**Calculated minimum direct gaps for crystals of three elements**

The table lists minimum direct gaps for 21 crystals of three elements, calculated with G0W0@PBE in ABINIT. Structural relaxation preceded these calculations and was done with PBEsol. Mean atomic masses are taken from the formulas, not from the calculations.

```
crystal                    minimum direct gap (eV)  mean atomic mass (u)
VFeSb (half-Heusler)                           0.6                 76.18
CsGeI3 (cubic perovskite)                      0.8                117.25
KNa2As (Heusler)                               1.2                 40.00
CaMgGe (half-Heusler)                          1.6                 45.67
Si2PbC3 (P3m1)                                 1.8                 49.90
TaCoSn (half-Heusler)                          2.0                119.53
LiBeAs (P4/nmm)                                2.1                 30.29
CsAuO (Cmcm)                                   2.4                115.29
LiZnP (half-Heusler)                           2.4                 34.43
MgCdTe2 (P-4m2)                                2.5                 97.98
ZrPtSi (half-Heusler)                          2.5                104.80
KNbO3 (P4mm)                                   3.6                 36.00
SnPbO3 (P4mm)                                  3.6                 74.78
CsKTe (half-Heusler)                           3.7                 99.87
HfTiO4 (P-4m2)                                 4.0                 48.39
Al2GaN3 (P3m1)                                 4.2                 27.62
Cs2NaI3 (P-3m1)                                5.6                111.58
SnSiO4 (F-43m)                                 5.9                 35.13
Cs2IBr (Heusler)                               6.3                118.16
HfSiO4 (F-43m)                                 7.0                 45.10
RbClF2 (R-3m)                                  7.4                 39.73
```

The largest minimum direct gap is found for RbClF2 and the smallest minimum direct gap for VFeSb, at 7.4 eV and 0.6 eV. The mean atomic mass and the minimum direct gap show no clear relation in this table. CsGeI3 and Cs2IBr have nearly the same mean atomic mass (117.25 u and 118.16 u) but clearly different minimum direct gap (0.8 eV and 6.3 eV).